Films that contain gallium: band gap and electron affinity

We calculate the band gap and electron affinity of 13 films that contain gallium with HSE06, using VASP, and collect the results in the table below. All crystal structures are relaxed beforehand with r2SCAN.

| crystal | crystal structure | film | band gap (eV) | electron affinity (eV) |
|---|---|---|---|---|
| GaInS3(110) | C2/m | 11.0 Å | 1.1 | 5.081 |
| Al3Ga2As5(11-20) | R3m | 6.0 Å | 0.9 | 4.741 |
| GaAlAs2(11-20) | R3m | 6.0 Å | 0.9 | 4.728 |
| Al2GaSb3(11-20) | P3m1 | 6.5 Å | 0.6 | 4.619 |
| Ga3In2Sb5(100) | Imm2 | 6.7 Å | 0.7 | 4.316 |
| GaIn2Sb2As(11-20) | P3m1 | 6.6 Å | 0.8 | 4.287 |
| Al4GaAsP4(11-20) | R3m | 7.8 Å | 2.0 | 4.020 |
| GaIn2Sb3(010) | Imm2 | 20.3 Å | 0.8 | 3.970 |
| Al4GaSb2As3(11-20) | R3m | 8.3 Å | 1.5 | 3.916 |
| Ga2InSb3(100) | I-4m2 | 4.4 Å | 1.4 | 3.792 |
| Al2GaInSb4(010) | Cm | 8.8 Å | 1.3 | 3.788 |
| GaInAs2(11-20) | P3m1 | 4.1 Å | 2.4 | 3.417 |
| Sc5GaN6(010) | C2/m | 4.7 Å | 0.4 | 2.962 |

Knowing the electron affinity of a crystal here says little about its band gap. With 5.081 eV, GaInS3(110) tops the table in electron affinity, and Sc5GaN6(010) comes last with 2.962 eV. Al4GaAsP4(11-20) and GaIn2Sb3(010) have nearly the same electron affinity (4.020 eV and 3.970 eV), but their band gap differs clearly (2.0 eV against 0.8 eV).